Using LDA in CP2K, densities of states near the Fermi level were calculated for 9 crystals of space group R3m, and the table gives the results. The crystal structures were relaxed beforehand with another method, PBE+D3(BJ). The column of mean atomic mass follows from the formula alone. These calculations say nothing about whether each crystal can be made, and a few exist only on paper.

```
crystal    DOS within 0.2 eV of the Fermi level (states/eV per atom)  mean atomic mass (u)
YInCl2                                                         1.019                 68.66
VGeBC                                                          0.592                 36.60
MnInBiTe4                                                      0.400                127.02
CdSnS3                                                         0.255                 65.46
MnGa2S4                                                        0.251                 46.09
MoAsI                                                          0.239                 99.26
In2B3PN4                                                       0.196                 34.91
Ga2B3PN4                                                       0.146                 25.89
Al2B3PN4                                                       0.063                 17.34
```

Of the crystals in the table, YInCl2 has the highest density of states near the Fermi level, 1.019 states/eV per atom, and Al2B3PN4 the lowest density of states near the Fermi level, 0.063 states/eV per atom. On the whole, the crystals with a higher density of states near the Fermi level are also those with a higher mean atomic mass, with some exceptions.

Against the trend, the mean atomic mass of VGeBC (36.60 u) is lower than that of MoAsI (99.26 u), even though the density of states near the Fermi level of VGeBC is higher, 0.592 states/eV per atom against 0.239 states/eV per atom. Replacing one element by the next heavier member of its group, as in Al2B3PN4 0.063 states/eV per atom, Ga2B3PN4 0.146 states/eV per atom, In2B3PN4 0.196 states/eV per atom, raises the density of states near the Fermi level at every step.